### Comparing minimum optical phonon frequency and Young's modulus across crystals of three elements

The table lists the minimum optical phonon frequency and Young's modulus of 10 crystals of three elements. We calculate all values with PET-OMat-S in UPET.

| crystal | structure | min. optical phonon at Γ (cm⁻¹) | Young's modulus (GPa) |
|---|---|---|---|
| Ti5Ta3Si8 | Pmm2 | 47 | 137.2 |
| Sc2AlP3 | Immm | 84 | 144.6 |
| Pd2SiGe | Pmn2_1 | 83 | 121.8 |
| TiCr3O6 | R3 | 154 | 226.6 |
| ZnAg2Au | Pmm2 | 59 | 62.6 |
| CoNiPt2 | Pmmm | 81 | 242.0 |
| VSi4C5 | P3m1 | 110 | 314.9 |
| HfSiGe | C2/c | 102 | 205.0 |
| HgCdTe2 | P3m1 | 24 | 34.5 |
| Al4GaAs5 | Imm2 | 69 | 99.2 |

The highest Young's modulus we find is that of VSi4C5, 314.9 GPa, and the lowest Young's modulus is that of HgCdTe2, 34.5 GPa. As a rule, the table shows a higher minimum optical phonon frequency for crystals whose Young's modulus is higher. The trend breaks for Ti5Ta3Si8 and Al4GaAs5. Although the Young's modulus of Ti5Ta3Si8 is higher (137.2 GPa, compared with 99.2 GPa for Al4GaAs5), the minimum optical phonon frequency of Ti5Ta3Si8 is lower (47 cm⁻¹, compared with 69 cm⁻¹).